### Computed band gaps of crystals that contain indium

For 14 crystals that contain indium I ran PBE+D3(BJ) calculations in VASP 6.6.1. The table gives the resulting band gaps. Before computing the values, I relaxed the structures with r2SCAN. The mean atomic mass follows from the formula alone.

| crystal | structure | mean atomic mass (u) | band gap (eV) |
|---|---|---|---|
| InCu2Au2Sn | I4mm | 125.8 | 0.00 |
| In5Bi2AsP2 | Cm | 112.9 | 0.00 |
| In4Te5O | Cm | 111.3 | 0.66 |
| AlIn2BSb4 | Cm | 94.3 | 0.00 |
| In2Se3 | R-3c | 93.3 | 0.00 |
| GaInAs2 | R3m | 83.6 | 0.00 |
| InCdS2Br | C2/m | 74.3 | 1.44 |
| AlIn5N6 | P-4m2 | 57.1 | 0.00 |
| AlIn3N4 | P6_3mc | 53.4 | 0.60 |
| AlGaIn2S6 | P1 | 51.9 | 1.55 |
| AlIn2BP4 | Cm | 48.9 | 0.27 |
| InAlN2 | Pmc2_1 | 42.5 | 1.37 |
| AlIn2BN4 | Cm | 40.4 | 0.67 |
| Al7InN8 | P3m1 | 26.0 | 3.20 |

The mean atomic mass and the band gap tend to move in opposite directions here. One exception: In4Te5O has a higher mean atomic mass than AlIn5N6, 111.3 u against 57.1 u, but its band gap is larger, 0.66 eV against 0.00 eV. I expect the PBE+D3(BJ) band gaps to be on the small side compared with measurement. These results say nothing about whether each crystal can actually be made, and some have never left paper.